Table of elastic constant C11, transverse speed of sound, bulk modulus and minimum optical phonon frequency for crystals that contain iridium

The table lists the elastic constant C11, transverse speed of sound, bulk modulus and minimum optical phonon frequency of 10 crystals that contain iridium, calculated with PBEsol in VASP.

\begin{tabular}{lrrrrr}
\hline
crystal & structure & C11 (GPa) & transverse speed of sound (km/s) & bulk modulus (GPa) & min. optical phonon at Γ (cm⁻¹) \\
\hline
Zr4CoIr3Sb4 & P-43m & 262.87 & 2.7 & 160.35 & 101.71 \\
Co2Ir & CdI2 type & 535.95 & 3.2 & 266.92 & 110.96 \\
IrSbS & P2\_13 & 324.25 & 3.0 & 161.92 & 105.59 \\
IrSbTe & P2\_13 & 280.92 & 2.8 & 140.21 & 90.66 \\
IrSbSe & P2\_13 & 297.42 & 2.8 & 150.62 & 99.18 \\
KIrS2 & P-3m1 & 165.87 & 2.6 & 77.86 & 98.45 \\
Al3NiPtIr & P4mm & 287.91 & 2.6 & 206.43 & 74.70 \\
IrRuSiGe & P4mm & 412.90 & 2.2 & 241.93 & 52.23 \\
IrSi2 & fluorite & 215.56 & 1.7 & 196.52 & 268.14 \\
IrSi & P2\_13 & 394.48 & 2.6 & 273.34 & 117.41 \\
\hline
\end{tabular}

Sorted by elastic constant C11, the crystals fall roughly into the same order by bulk modulus. A higher elastic constant C11 usually comes with a higher bulk modulus. IrSbSe and IrSi2 run against this tendency. Although the elastic constant C11 of IrSbSe is higher, 297.42 GPa as against 215.56 GPa, its bulk modulus (150.62 GPa) is lower than that of IrSi2 (196.52 GPa). Another exception is IrSbS. Its elastic constant C11 of 324.25 GPa is higher than the 287.91 GPa of Al3NiPtIr, yet its bulk modulus, 161.92 GPa, is lower than that of Al3NiPtIr (206.43 GPa). The elastic constant C11 decreases at each step of the series IrSbS 324.25 GPa, IrSbSe 297.42 GPa, IrSbTe 280.92 GPa, in which only one element changes, moving down a group of the periodic table.